## Calculated band gaps of crystals that contain silicon

VASP calculations with LDA gave the band gaps of the 9 crystals that contain silicon in the table. The calculations use structures relaxed previously with r2SCAN. The mean atomic mass is taken from the formula, not computed.

```
crystal               mean atomic mass (u)  band gap (eV)
Zr3Si (P4_2/n)                        75.4           0.00
CoNi2Pd3Si3 (I-4m2)                   64.4           0.00
Mg2SiGeSe6 (R3)                       62.3           0.16
Co2SiGe (P2_1)                        54.6           0.00
CoPdSi4 (R-3m)                        46.3           0.00
Sr2SiGeO6 (Fm-3m)                     37.2           1.28
K2La2Si3O10 (I4/mmm)                  35.3           2.46
Ge2SiN4 (Cc)                          32.8           2.67
MgGa2SiN4 (I-42m)                     31.0           2.85
```

Crystals that contain cobalt (3 in the table) average 0.00 eV in band gap, while the others average 1.57 eV. Sorting by mean atomic mass roughly reverses the order by band gap, with smaller band gaps mostly among crystals of higher mean atomic mass. The tendency fails for Mg2SiGeSe6 compared with CoPdSi4. Its mean atomic mass is higher (62.3 u against 46.3 u), but its band gap is larger (0.16 eV against 0.00 eV).